For 17 crystals that contain cobalt, the Poisson's ratio and elastic constant C11 were calculated with SevenNet-0, using SevenNet, and the results are collected in the following table.

<table>
<tr><th>crystal</th><th>Poisson's ratio</th><th>C11 (GPa)</th></tr>
<tr><td>Co2Ru3Mo3 (R32)</td><td>0.39</td><td>347.1</td></tr>
<tr><td>CoPt (P4/mmm)</td><td>0.35</td><td>339.4</td></tr>
<tr><td>TiNb2Co8Mo (P3m1)</td><td>0.39</td><td>292.6</td></tr>
<tr><td>MnFe2Co (P3m1)</td><td>0.28</td><td>284.9</td></tr>
<tr><td>FeCo4 (I4/mmm)</td><td>0.28</td><td>279.6</td></tr>
<tr><td>Co2RhMo (P3m1)</td><td>0.40</td><td>271.3</td></tr>
<tr><td>ZrCo6Si3Ge3 (P-6m2)</td><td>0.36</td><td>264.1</td></tr>
<tr><td>Co2CuAg (P-6m2)</td><td>0.35</td><td>253.0</td></tr>
<tr><td>Al4CoNi2Ru (R-3m)</td><td>0.38</td><td>251.2</td></tr>
<tr><td>ZrCo2 (cubic Laves)</td><td>0.38</td><td>218.8</td></tr>
<tr><td>TaAlCoNi (P4mm)</td><td>0.37</td><td>218.4</td></tr>
<tr><td>Fe2CoPd (P-6m2)</td><td>0.41</td><td>203.6</td></tr>
<tr><td>CoAg2 (CdI2 type)</td><td>0.38</td><td>195.2</td></tr>
<tr><td>Co2CuSn (Heusler)</td><td>0.43</td><td>186.1</td></tr>
<tr><td>ThCo2H2 (P6/mmm)</td><td>0.42</td><td>164.4</td></tr>
<tr><td>Mn2Co3Ni3 (P4mm)</td><td>0.30</td><td>159.9</td></tr>
<tr><td>Mn2Fe2Co3Pt7 (P4mm)</td><td>0.25</td><td>109.8</td></tr>
</table>

For the crystals listed here, the elastic constant C11 cannot be predicted from the Poisson's ratio in any clear way.